# Calculated values: minimum direct gap and lattice parameter a of crystals of space group R3m that contain phosphorus

Calculations with PBEsol+D3(BJ), performed in SIESTA 5.4.2, provide the minimum direct gap and lattice parameter a of the 6 crystals of space group R3m that contain phosphorus shown below.

| crystal | minimum direct gap (eV) | a (Å) |
|---|---|---|
| GaIn3P4 | 0.6 | 4.063 |
| In5As2P3 | 0.3 | 4.201 |
| Al5As4P | 2.1 | 3.975 |
| Al5As2P3 | 2.2 | 3.912 |
| Ga2AsP | 1.1 | 3.914 |
| Ga5As2P3 | 1.2 | 3.898 |

A larger lattice parameter a tends to go with a smaller minimum direct gap, although the relation is not strict. Compared with Ga2AsP, Al5As4P has a larger lattice parameter a (3.975 Å versus 3.914 Å) but a larger minimum direct gap (2.1 eV versus 1.1 eV), contrary to the general pattern. The lattice parameter a shows no steady trend in the series Al5As2P3 3.912 Å, Ga5As2P3 3.898 Å, In5As2P3 4.201 Å, in which only one element changes, moving down its group.